# Films that contain nickel compared by work function, surface energy and density of states near the Fermi level

Calculated values only: work function, surface energy and density of states near the Fermi level of 21 films that contain nickel, obtained with Quantum ESPRESSO at the PBE level.

```
crystal         crystal structure    film  work function (eV)  surface energy (J/m²)  DOS within 0.2 eV of the Fermi level (states/eV per atom)
TiNi(100)                    Cmcm   5.6 Å               3.121                    2.1                                                       1.17
FeNi(110)                  P4/nmm   7.0 Å               4.483                    2.3                                                       1.10
Fe3Co2Ni(010)                Cmmm   5.8 Å               4.747                    2.3                                                       1.02
Fe5Ni(010)                   Cmmm  12.1 Å               4.748                    2.5                                                       0.99
Ni2WMo2(100)                 C2/m   7.9 Å               4.311                    2.8                                                       0.97
ZrNi(010)                    Cmcm  15.0 Å               3.615                    1.6                                                       0.91
Nb3ZnNi(110)                 I4mm   9.3 Å               4.542                    1.8                                                       0.87
Hf2AlNi2(100)              P4/mbm  10.5 Å               3.781                    2.2                                                       0.82
YHfCoNi(010)               Pmc2_1  15.4 Å               3.024                    1.4                                                       0.82
CrNiTe2(010)                 Imm2   5.7 Å               4.677                    0.8                                                       0.79
AlNiPdBi(100)              Pmn2_1   6.3 Å               4.435                    0.9                                                       0.61
CoNiB2(010)                Pmc2_1   7.8 Å               5.002                    2.3                                                       0.59
CoNiSi2(100)                 P2_1   4.5 Å               4.728                    1.3                                                       0.57
LaNi2B2C(100)              I4/mmm   5.7 Å               3.758                    1.7                                                       0.54
NiSi2(111)               fluorite   6.3 Å               4.555                    1.0                                                       0.46
NiRuGe2(100)                 P2_1   4.8 Å               4.470                    1.3                                                       0.45
CoNiIrSi6(100)               I4mm   5.8 Å               4.870                    1.4                                                       0.40
NiSi(010)                    Pnma   8.5 Å               4.814                    1.8                                                       0.39
Ga2Ni3Sn2(001)               C2/m   9.8 Å               4.229                    0.8                                                       0.35
Al5Ni2Cu3(110)             P4/mmm   6.2 Å               4.592                    1.2                                                       0.35
Al4Ni(001)                   I4/m   9.7 Å               4.191                    0.9                                                       0.33
```

At 5.002 eV, the work function of CoNiB2(010) is the largest in the set, while YHfCoNi(010) sits at the bottom with 3.024 eV. Plotted against each other, work function and density of states near the Fermi level show no clear pattern for these crystals. With work functions of 4.483 eV and 4.470 eV, FeNi(110) and NiRuGe2(100) are close, but their densities of states near the Fermi level of 1.10 states/eV per atom and 0.45 states/eV per atom are not. Mean work function: 4.742 eV for the 4 crystals that contain silicon, 4.219 eV for all others.